**Crystals of four elements: band gap, density and effective hole mass**

This table contains calculated values of band gap, density and effective hole mass for 15 crystals of four elements. The calculations used PBE+D3 and were carried out in VASP.

\begin{tabular}{lrrrr}
\hline
crystal & structure & band gap (eV) & density (g/cm³) & hole mass (mₑ) \\
\hline
Li2GePbS4 & I-4 & 1.2 & 3.7 & 1.0 \\
Cs2Sn2Br3Cl3 & Pmmm & 0.5 & 3.8 & 0.1 \\
ZnBe3SeS3 & R3m & 1.5 & 3.4 & 0.4 \\
Al3Ga2InP6 & P31m & 1.5 & 3.4 & 0.3 \\
Al3SbAsP & P3m1 & 0.5 & 3.5 & 0.2 \\
Al4Te2SeS & P3m1 & 1.0 & 3.6 & 0.4 \\
LaIn2BiO6 & P-3m1 & 1.5 & 7.1 & 2.0 \\
SrLaGaO4 & I4mm & 3.3 & 6.4 & 2.4 \\
Be3CdSeS3 & R3m & 0.9 & 3.8 & 0.5 \\
CaBe2AsP & C2/m & 0.6 & 3.3 & 0.2 \\
Ga4TeSeS2 & P3m1 & 0.4 & 4.6 & 0.2 \\
Cd3Sn3Se5S & P3m1 & 0.5 & 4.9 & 0.8 \\
MgZn2CdO4 & Amm2 & 0.8 & 5.0 & 0.5 \\
Cs2Sn2Br3Cl3 & P4mm & 0.5 & 3.8 & 0.1 \\
MgCdSn2O6 & R3 & 1.7 & 6.3 & 2.3 \\
\hline
\end{tabular}

The data show a tendency for a larger effective hole mass to go with a larger band gap. Compare Cd3Sn3Se5S (effective hole mass 0.8 mₑ, band gap 0.5 eV) with Al3Ga2InP6 (effective hole mass 0.3 mₑ, band gap 1.5 eV). Here the crystal with the larger effective hole mass has the smaller band gap. Ga4TeSeS2 and Cs2Sn2Br3Cl3 (Pmmm) also run counter to the tendency. Of the two, Ga4TeSeS2 has the larger effective hole mass (0.2 mₑ versus 0.1 mₑ), while its band gap is smaller (0.4 eV versus 0.5 eV). Of all entries, SrLaGaO4 has the largest band gap, 3.3 eV, and Ga4TeSeS2 the smallest, 0.4 eV. Of the crystals in the table, 4 contain oxygen. Their mean band gap is 1.8 eV, compared with 0.8 eV for the others.